Here we turn to 13 crystals of space group P-3m1, whose effective hole mass, minimum direct gap and mean nearest-neighbour distance were calculated with PBEsol. All calculations were made in VASP 6.6.1, and the table below sets out the results.

```json
[
  {"crystal": "MgPb2TeSe2", "hole mass (mₑ)": 0.220, "minimum direct gap (eV)": 0.73, "mean nearest-neighbour distance (Å)": 2.9605},
  {"crystal": "CaCd2P2", "hole mass (mₑ)": 0.174, "minimum direct gap (eV)": 0.89, "mean nearest-neighbour distance (Å)": 2.6718},
  {"crystal": "ScAgSe2", "hole mass (mₑ)": 0.233, "minimum direct gap (eV)": 0.96, "mean nearest-neighbour distance (Å)": 2.7287},
  {"crystal": "Cs4CuRhC4", "hole mass (mₑ)": 0.736, "minimum direct gap (eV)": 0.98, "mean nearest-neighbour distance (Å)": 2.2100},
  {"crystal": "Mg4ZnSnO6", "hole mass (mₑ)": 1.463, "minimum direct gap (eV)": 1.07, "mean nearest-neighbour distance (Å)": 2.1471},
  {"crystal": "Li2SnO2", "hole mass (mₑ)": 0.915, "minimum direct gap (eV)": 1.11, "mean nearest-neighbour distance (Å)": 2.0973},
  {"crystal": "Lu2GaInO6", "hole mass (mₑ)": 0.515, "minimum direct gap (eV)": 1.12, "mean nearest-neighbour distance (Å)": 2.1387},
  {"crystal": "Mg3Te2Se", "hole mass (mₑ)": 0.315, "minimum direct gap (eV)": 1.45, "mean nearest-neighbour distance (Å)": 2.8590},
  {"crystal": "Nb2GeO6", "hole mass (mₑ)": 1.529, "minimum direct gap (eV)": 1.61, "mean nearest-neighbour distance (Å)": 2.0429},
  {"crystal": "AlGa2InO6", "hole mass (mₑ)": 1.621, "minimum direct gap (eV)": 2.21, "mean nearest-neighbour distance (Å)": 1.9610},
  {"crystal": "Ca3HfTi2O9", "hole mass (mₑ)": 1.268, "minimum direct gap (eV)": 2.47, "mean nearest-neighbour distance (Å)": 2.0542},
  {"crystal": "YScGa2O6", "hole mass (mₑ)": 1.141, "minimum direct gap (eV)": 2.98, "mean nearest-neighbour distance (Å)": 1.9811},
  {"crystal": "K2Al2Sb2O7", "hole mass (mₑ)": 2.949, "minimum direct gap (eV)": 3.55, "mean nearest-neighbour distance (Å)": 1.9621}
]
```

The largest minimum direct gap in the table belongs to K2Al2Sb2O7 (3.55 eV), the smallest to MgPb2TeSe2 (0.73 eV). The minimum direct gap tends to run against the mean nearest-neighbour distance. Crystals whose mean nearest-neighbour distance is larger mostly show a smaller minimum direct gap, though not in every case.

The tendency does not hold for Mg3Te2Se and Cs4CuRhC4. Here the crystal with the larger mean nearest-neighbour distance, Mg3Te2Se (2.8590 Å against 2.2100 Å), has the larger minimum direct gap: 1.45 eV against 0.98 eV. It is useful to split the table. The 8 crystals that contain oxygen average 2.02 eV in minimum direct gap, while the others average 1.00 eV.